A table of formation energy and mean nearest-neighbour distance for crystals of space group Fm-3m that contain bismuth

The formation energy and mean nearest-neighbour distance of 13 crystals of space group Fm-3m that contain bismuth were calculated with PET-OMAD-S in UPET 0.3.1, and the results are collected in the following table.

| crystal | formation energy (eV/atom) | mean nearest-neighbour distance (Å) |
|---|---|---|
| ScPb2BiS6 | −0.3343 | 2.6721 |
| Na3Bi | −0.3763 | 3.2934 |
| Rb2AgBiCl6 | −1.3303 | 2.8586 |
| Cs2AgBiI6 | −0.9968 | 3.1907 |
| K2AuBiI6 | −0.8267 | 3.1499 |
| AlBiH6 | 0.2885 | 1.7978 |
| K2InBiI6 | −0.9341 | 3.3128 |
| GaBiH6 | 0.3205 | 1.7836 |
| Sr6BiPN2 | −0.9025 | 2.7540 |
| Cs2AgBiCl6 | −1.3855 | 2.8750 |
| Cs2TaBiS6 | −0.6684 | 2.6857 |
| Sr6BiSbN2 | −0.9848 | 2.7883 |
| ScBiH6 | 0.2453 | 1.9878 |

The formation energy and the mean nearest-neighbour distance tend to move in opposite directions: where the formation energy is higher, the mean nearest-neighbour distance is usually smaller. A case that runs against it is Na3Bi, whose formation energy of −0.3763 eV/atom exceeds the −0.9848 eV/atom of Sr6BiSbN2, while its mean nearest-neighbour distance of 3.2934 Å is larger than the value for Sr6BiSbN2, 2.7883 Å. These results say nothing about whether each crystal can be made in practice, and a few of them exist so far only on paper.